Using UPET and PET-OMat-S, we calculated the elastic constant C13 and elastic constant C44 of 9 crystals of space group P4/mmm that contain zinc, and the table that follows lists them for each crystal.

<table>
<tr><th>crystal</th><th>C13 (GPa)</th><th>C44 (GPa)</th></tr>
<tr><td>SrZnO2</td><td>25.5</td><td>32</td></tr>
<tr><td>LaZn2Re</td><td>84.1</td><td>41</td></tr>
<tr><td>LaVZn2</td><td>46.0</td><td>41</td></tr>
<tr><td>Zn2CrAu</td><td>79.3</td><td>56</td></tr>
<tr><td>Mn6ZnAgC2</td><td>58.2</td><td>60</td></tr>
<tr><td>Mn2ZnAg</td><td>75.4</td><td>65</td></tr>
<tr><td>Zn2AlCu3</td><td>110.5</td><td>87</td></tr>
<tr><td>Zn2CrFe</td><td>83.4</td><td>93</td></tr>
<tr><td>ZnFe2Co</td><td>127.1</td><td>103</td></tr>
</table>

Of all the crystals here, ZnFe2Co has the highest elastic constant C13 (127.1 GPa), while SrZnO2 has the lowest (25.5 GPa). On the whole, the elastic constant C44 rises along with the elastic constant C13: where the elastic constant C13 is higher, the elastic constant C44 is usually higher too. You can see an exception in LaZn2Re and Mn2ZnAg: LaZn2Re has the higher elastic constant C13 of the two, 84.1 GPa compared with 75.4 GPa, and still its elastic constant C44 (41 GPa) is lower than that of Mn2ZnAg (65 GPa).